Bulk modulus, density and band gap of crystals that contain sodium

For 9 crystals that contain sodium I ran PBEsol calculations in the unnamed plane-wave code to get the bulk modulus, density and band gap. The values are in the table.

| crystal | structure | bulk modulus (GPa) | density (g/cm³) | band gap (eV) |
|---|---|---|---|---|
| NaAlSi | P4/nmm | 42.11 | 2.11 | 0.000 |
| Na4SeSO8 | F222 | 41.12 | 2.94 | 3.780 |
| Na2AlNiF7 | Imma | 69.12 | 3.39 | 1.436 |
| NaGaO2 | Pna2_1 | 77.91 | 3.92 | 2.909 |
| Na2In3AgS6 | C2/m | 59.84 | 4.75 | 0.798 |
| NaIn3Ag2S6 | C2/m | 69.32 | 5.47 | 0.296 |
| NaScZn4As4 | P2/m | 66.05 | 5.47 | 0.000 |
| NaLaPb2O6 | P4/mmm | 119.10 | 7.48 | 0.000 |
| NaHf2BiO6 | R3 | 122.70 | 8.55 | 3.185 |

NaHf2BiO6 has the highest density in the table (8.55 g/cm³), and NaAlSi has the lowest density (2.11 g/cm³). On the whole the density goes up with the bulk modulus, with some exceptions. Compare NaGaO2 and NaScZn4As4. The bulk modulus of NaGaO2 is higher (77.91 GPa against 66.05 GPa), and still its density is lower (3.92 g/cm³ against 5.47 g/cm³).